Below you will find 11 crystals of two elements. Their maximum zone-centre phonon frequency without LO shift and c-axis product of resistivity and mean free path were computed with PBE in VASP 6.6.1.

| crystal | structure | max. phonon at Γ, no LO shift (cm⁻¹) | c-axis product of resistivity and mean free path (×10⁻¹⁶ Ω m²) |
|---|---|---|---|
| TaGa3 | I4/mmm | 214.52 | 31.0 |
| TiAl3 | I4/mmm | 341.64 | 14.9 |
| TiCu | P4/nmm | 297.91 | 14.2 |
| ZrHf | WC type | 124.80 | 14.1 |
| LiAg | CsCl type | 311.77 | 10.3 |
| LaC2 | I4/mmm | 1644.22 | 9.8 |
| TaW2 | P-3m1 | 187.44 | 8.7 |
| ZnPt | P4/mmm | 190.45 | 8.1 |
| VB2 | P6/mmm | 921.68 | 6.3 |
| ZrN | NiAs type | 617.06 | 6.1 |
| NiRu | P4/mmm | 228.08 | 4.5 |

LaC2 comes out on top in maximum zone-centre phonon frequency without LO shift, at 1644.22 cm⁻¹, while ZrHf sits at the bottom with 124.80 cm⁻¹. Knowing the maximum zone-centre phonon frequency without LO shift of one of these crystals tells you little about its c-axis product of resistivity and mean free path.